# Worked example: density, band gap and mean nearest-neighbour distance of crystals of space group R3m that contain oxygen

We start from 9 crystals of space group R3m that contain oxygen. For each of them the table gives the density, band gap and mean nearest-neighbour distance, calculated at the optB86b-vdW level with VASP 6.6.1.

```
crystal   density (g/cm³)  band gap (eV)  mean nearest-neighbour distance (Å)
BaTiO3               6.00            2.3                                 2.07
CoPtSeO             10.41            0.0                                 2.07
CdCuO2               6.26            0.0                                 2.02
CuPtSeO             10.18            0.0                                 2.09
MgScGaO4             4.23            3.2                                 1.98
ZnPtSeO              9.64            0.0                                 2.08
KNbO3                4.50            2.0                                 2.10
NaCNO                1.94            4.5                                 1.51
MgSO                 2.75            0.0                                 1.89
```

Crystals with a larger band gap mostly have a lower density, although this is a tendency rather than a strict rule. Compare BaTiO3 with MgSO. Although BaTiO3 has the larger band gap of the two (2.3 eV against 0.0 eV), its density of 6.00 g/cm³ is higher than the 2.75 g/cm³ of MgSO.